**Calculated density, elastic constant C12, elastic constant C11 and minimum optical phonon frequency of crystals that contain aluminium**

The table lists the density, elastic constant C12, elastic constant C11 and minimum optical phonon frequency of 7 crystals that contain aluminium. All values come from calculations with PBEsol in Quantum ESPRESSO.

<table>
<tr><th>crystal</th><th>structure</th><th>density (g/cm³)</th><th>C12 (GPa)</th><th>C11 (GPa)</th><th>min. optical phonon at Γ (cm⁻¹)</th></tr>
<tr><td>AlNi3</td><td>Cu3Au type</td><td>7.733</td><td>175.29</td><td>276.81</td><td>214</td></tr>
<tr><td>BaAlSiH</td><td>P3m1</td><td>3.946</td><td>33.34</td><td>136.13</td><td>146</td></tr>
<tr><td>Al2CuRh</td><td>Heusler</td><td>7.002</td><td>158.71</td><td>197.92</td><td>136</td></tr>
<tr><td>Al2W3Mo3</td><td>R32</td><td>12.352</td><td>156.23</td><td>435.57</td><td>134</td></tr>
<tr><td>AlAgGe</td><td>half-Heusler</td><td>6.029</td><td>75.83</td><td>82.88</td><td>116</td></tr>
<tr><td>Y2AlInN4</td><td>P3m1</td><td>5.076</td><td>106.23</td><td>188.71</td><td>66</td></tr>
<tr><td>AlGaIn2Sb4</td><td>P3m1</td><td>5.345</td><td>34.35</td><td>80.43</td><td>27</td></tr>
</table>

Crystals with a higher density tend to have a higher elastic constant C12 as well, though not in every case. Compared with AlNi3, Al2W3Mo3 has a higher density (12.352 g/cm³ against 7.733 g/cm³) and still an elastic constant C12 that is lower (156.23 GPa against 175.29 GPa).